### Volume per atom, degree of spin polarisation near the Fermi level, density of states near the Fermi level and formation energy of crystals of four elements

I ran PBEsol calculations in VASP for 16 crystals of four elements, and the table collects the resulting volume per atom, degree of spin polarisation near the Fermi level, density of states near the Fermi level and formation energy.

```json
[
  {"crystal": "ZnCr4SnC2", "structure": "P-6m2", "volume per atom (Å³)": 11.6, "degree of spin polarisation (%)": 3.15, "DOS within 0.2 eV of the Fermi level (states/eV per atom)": 0.942, "formation energy (eV/atom)": -0.01},
  {"crystal": "CoAgAu2Sn4", "structure": "P2/m", "volume per atom (Å³)": 20.6, "degree of spin polarisation (%)": 6.27, "DOS within 0.2 eV of the Fermi level (states/eV per atom)": 0.535, "formation energy (eV/atom)": -0.13},
  {"crystal": "Al4CoNiPd2", "structure": "I4mm", "volume per atom (Å³)": 12.9, "degree of spin polarisation (%)": 9.24, "DOS within 0.2 eV of the Fermi level (states/eV per atom)": 0.520, "formation energy (eV/atom)": -0.72},
  {"crystal": "SrCaRu2O6", "structure": "Fm-3m", "volume per atom (Å³)": 11.8, "degree of spin polarisation (%)": 9.28, "DOS within 0.2 eV of the Fermi level (states/eV per atom)": 0.500, "formation energy (eV/atom)": -1.84},
  {"crystal": "SrLiMnAs2", "structure": "I-4m2", "volume per atom (Å³)": 19.6, "degree of spin polarisation (%)": 14.58, "DOS within 0.2 eV of the Fermi level (states/eV per atom)": 0.342, "formation energy (eV/atom)": -0.68},
  {"crystal": "LiLaVAs2", "structure": "Pmmm", "volume per atom (Å³)": 19.0, "degree of spin polarisation (%)": 22.55, "DOS within 0.2 eV of the Fermi level (states/eV per atom)": 0.620, "formation energy (eV/atom)": -0.70},
  {"crystal": "TaVBe2P2", "structure": "P-6m2", "volume per atom (Å³)": 11.5, "degree of spin polarisation (%)": 25.81, "DOS within 0.2 eV of the Fermi level (states/eV per atom)": 0.802, "formation energy (eV/atom)": -0.27},
  {"crystal": "Mn2Cu2BiAs", "structure": "P4mm", "volume per atom (Å³)": 16.2, "degree of spin polarisation (%)": 36.45, "DOS within 0.2 eV of the Fermi level (states/eV per atom)": 0.575, "formation energy (eV/atom)": 0.24},
  {"crystal": "La2TiMnO6", "structure": "P4/mmm", "volume per atom (Å³)": 11.6, "degree of spin polarisation (%)": 41.34, "DOS within 0.2 eV of the Fermi level (states/eV per atom)": 0.311, "formation energy (eV/atom)": -3.03},
  {"crystal": "MnCrGeP", "structure": "P3m1", "volume per atom (Å³)": 12.3, "degree of spin polarisation (%)": 46.91, "DOS within 0.2 eV of the Fermi level (states/eV per atom)": 0.913, "formation energy (eV/atom)": -0.34},
  {"crystal": "Co4NiCu2Ru", "structure": "P2/m", "volume per atom (Å³)": 11.1, "degree of spin polarisation (%)": 50.51, "DOS within 0.2 eV of the Fermi level (states/eV per atom)": 1.260, "formation energy (eV/atom)": 0.19},
  {"crystal": "FeCoNi3Pd3", "structure": "P-4m2", "volume per atom (Å³)": 12.2, "degree of spin polarisation (%)": 74.37, "DOS within 0.2 eV of the Fermi level (states/eV per atom)": 1.247, "formation energy (eV/atom)": 0.02},
  {"crystal": "La2MnN2Cl2", "structure": "I4/mmm", "volume per atom (Å³)": 17.3, "degree of spin polarisation (%)": 80.75, "DOS within 0.2 eV of the Fermi level (states/eV per atom)": 0.336, "formation energy (eV/atom)": -1.65},
  {"crystal": "Ca2FeTeO6", "structure": "Fm-3m", "volume per atom (Å³)": 12.3, "degree of spin polarisation (%)": 94.35, "DOS within 0.2 eV of the Fermi level (states/eV per atom)": 0.365, "formation energy (eV/atom)": -1.91},
  {"crystal": "VZnCu2S4", "structure": "I-4", "volume per atom (Å³)": 17.9, "degree of spin polarisation (%)": 99.86, "DOS within 0.2 eV of the Fermi level (states/eV per atom)": 0.345, "formation energy (eV/atom)": -0.58},
  {"crystal": "Sr2FeWO6", "structure": "Fm-3m", "volume per atom (Å³)": 12.3, "degree of spin polarisation (%)": 99.99, "DOS within 0.2 eV of the Fermi level (states/eV per atom)": 0.197, "formation energy (eV/atom)": -2.47}
]
```

If you compare formation energies and densities of states near the Fermi level, the crystals with the higher formation energies mostly also have the higher densities of states near the Fermi level. The trend does not hold everywhere. SrLiMnAs2 has a higher formation energy than SrCaRu2O6 (-0.68 eV/atom vs. -1.84 eV/atom), and still its density of states near the Fermi level (0.342 states/eV per atom) is lower than that of SrCaRu2O6 (0.500 states/eV per atom). The 3 crystals that contain nickel have a mean density of states near the Fermi level of 1.009 states/eV per atom, while the rest average 0.522 states/eV per atom.